We consider 12 crystals that contain silicon. Their elastic constant C13, elastic constant C12, elastic constant C44 and minimum optical phonon frequency, given in the table, are results of PET-OMAD-S calculations carried out in UPET 0.3.1.

| crystal | C13 (GPa) | C12 (GPa) | C44 (GPa) | min. optical phonon at Γ (cm⁻¹) |
|---|---|---|---|---|
| Ta3Si5C8 (P-4) | 153.9 | 154.7 | 96.37 | 119.34 |
| VWSi2C4 (P3m1) | 151.6 | 133.7 | 44.05 | 82.49 |
| TaW4Si9Ge (I4mm) | 101.1 | 126.6 | 161.07 | 65.26 |
| Ti2Ta3Si2C3 (R3m) | 151.9 | 126.4 | 23.17 | 23.65 |
| ZrSiGeC (P3m1) | 37.1 | 113.2 | 32.11 | 126.43 |
| SiC (P3m1) | 54.8 | 87.4 | 112.38 | 157.81 |
| LaAg3Si2 (P6/mmm) | 71.5 | 80.5 | 24.93 | 51.05 |
| SrCu2SiS4 (I-42m) | 54.2 | 71.5 | 24.91 | 60.76 |
| Y4Pd4SiBi (P4/m) | 79.7 | 69.9 | 35.85 | 53.31 |
| LuCu2Si2 (I4/mmm) | 94.7 | 61.1 | 68.14 | 88.34 |
| Y6SiPbC2 (P4/mmm) | 25.4 | 26.0 | 55.53 | 75.14 |
| SiPb9 (R3m) | 22.2 | 24.7 | 8.85 | 12.02 |

Of the crystals in the table, SiC has the highest minimum optical phonon frequency, at 157.81 cm⁻¹, and SiPb9 the lowest, at 12.02 cm⁻¹. On the whole, crystals with a higher elastic constant C44 also have a higher minimum optical phonon frequency. Consider, as a counterexample, TaW4Si9Ge and ZrSiGeC. The elastic constant C44 is 161.07 GPa for TaW4Si9Ge and 32.11 GPa for ZrSiGeC, whereas the minimum optical phonon frequency is 65.26 cm⁻¹ and 126.43 cm⁻¹, so the minimum optical phonon frequency of TaW4Si9Ge is lower despite its higher elastic constant C44. Grouping the table, we obtain a mean minimum optical phonon frequency of 97.48 cm⁻¹ for the 6 crystals that contain carbon and of 55.12 cm⁻¹ for all others.